Listed here are 15 crystals with the half-Heusler structure with their lattice parameter a and longitudinal speed of sound, each obtained from a SevenNet-l3i5 calculation in SevenNet.

| crystal | a (Å) | longitudinal speed of sound (km/s) |
|---|---|---|
| TaCoSi | 5.6586 | 4.7 |
| CoPtSi | 5.5241 | 4.6 |
| ThPtSn | 6.8224 | 3.4 |
| ThNiSn | 6.5706 | 4.2 |
| LiZnAs | 5.9790 | 4.5 |
| VNiAs | 5.6433 | 4.6 |
| ZrPtGe | 6.2104 | 4.4 |
| AlInAu | 6.3973 | 3.3 |
| AlGaAu | 6.1314 | 3.4 |
| RuMoSi | 5.7789 | 5.5 |
| HfRuSi | 6.0264 | 3.9 |
| ZnAlAu | 6.0953 | 3.4 |
| PtIrSi | 5.6999 | 4.4 |
| HfNiGe | 5.8887 | 4.3 |
| ThPdSn | 6.8048 | 3.6 |

Ranked by lattice parameter a, ThPtSn stands at the top with 6.8224 Å and CoPtSi at the bottom with 5.5241 Å. As a rule, a higher longitudinal speed of sound goes along with a smaller lattice parameter a in this table. Against this trend, ThNiSn has a higher longitudinal speed of sound than ZnAlAu (4.2 km/s and 3.4 km/s), but its lattice parameter a of 6.5706 Å is larger than the 6.0953 Å of ZnAlAu. For the rest of the table the mean lattice parameter a is 5.9194 Å, whereas the 3 crystals that contain tin average 6.7326 Å.